## The mean nearest-neighbour distance and minimum direct gap of crystals that contain silicon from calculation

Calculations with VASP at the LAK level supply the mean nearest-neighbour distance and minimum direct gap of the 16 crystals that contain silicon assembled in the table. Mean atomic masses are included for reference and follow from the formulas rather than from any calculation.

```
crystal,mean nearest-neighbour distance (Å),minimum direct gap (eV),mean atomic mass (u)
Si3Ge (Fmm2),2.3753,0.9,39
SiGe (P-6m2),2.4024,1.1,50
LiGaSi (half-Heusler),2.5597,1.6,35
TiSiO4 (P-42_1m),1.8060,2.1,23
Zn4SiSnO8 (F-43m),1.8873,2.2,38
Ca2TiSiO6 (P4/mmm),1.9692,3.1,25
Si4SnC5 (R3m),1.9051,3.2,29
Si2GeC3 (P3m1),1.8182,3.4,27
HfSiO4 (P-3m1),1.7358,3.8,45
SiGeO4 (P-6m2),1.6346,4.7,27
ZrSiO4 (F-43m),1.6756,4.9,31
SiO2 (Pa-3),1.8213,5.5,20
Si3N4 (P6_3/m),1.7332,5.6,20
SiO2 (P6_322),1.6036,5.8,20
SiO2 (P3_121),1.6102,6.8,20
SiO2 (I4_1/amd),1.7592,8.1,20
```

- On the whole, the minimum direct gap and the mean nearest-neighbour distance move in opposite directions: where the minimum direct gap is larger, the mean nearest-neighbour distance is usually smaller.
- One pair that goes against it is SiO2 (I4_1/amd) and SiGeO4. Although SiO2 (I4_1/amd) has the larger minimum direct gap, 8.1 eV compared with 4.7 eV, its mean nearest-neighbour distance of 1.7592 Å is larger than the 1.6346 Å of SiGeO4.
- The largest mean nearest-neighbour distance in the set belongs to LiGaSi (2.5597 Å), and the smallest to SiO2 (P6_322) (1.6036 Å).